The 12 crystals of three elements in this table are compared by mean nearest-neighbour distances. The calculations used SevenNet-l3i5 and were run in SevenNet. The mean atomic masses are determined by the formulas, not by the calculations.

| crystal | mean nearest-neighbour distance (Å) | mean atomic mass (u) |
|---|---|---|
| Sc2ZnO4 (spinel) | 2.0692 | 31 |
| MoTeO6 (P4mm) | 1.8801 | 40 |
| TiCoSi (Pnma) | 2.3797 | 45 |
| Ni6Si2B (P-62m) | 2.2314 | 47 |
| TaNbO5 (Cm) | 1.8949 | 51 |
| ZrPbO4 (I4_1/amd) | 2.0860 | 60 |
| GaCuSe2 (P3m1) | 2.4069 | 73 |
| MnNi6Pt (Fm-3m) | 2.5423 | 75 |
| Nb2Pb4O9 (P-3m1) | 2.1491 | 77 |
| Zn3CdSe4 (Amm2) | 2.4979 | 78 |
| TiNbRu2 (P4/mmm) | 2.6898 | 86 |
| NiCu2Pb (Heusler) | 2.6889 | 98 |

Sorted by mean atomic mass, the crystals fall roughly into the same order by mean nearest-neighbour distance. A higher mean atomic mass usually comes with a larger mean nearest-neighbour distance. ZrPbO4 and TiCoSi run against this tendency. Although the mean atomic mass of ZrPbO4 is higher, 60 u as against 45 u, its mean nearest-neighbour distance (2.0860 Å) is smaller than that of TiCoSi (2.3797 Å). The mean nearest-neighbour distance ranges from 1.8801 Å for MoTeO6 to 2.6898 Å for TiNbRu2.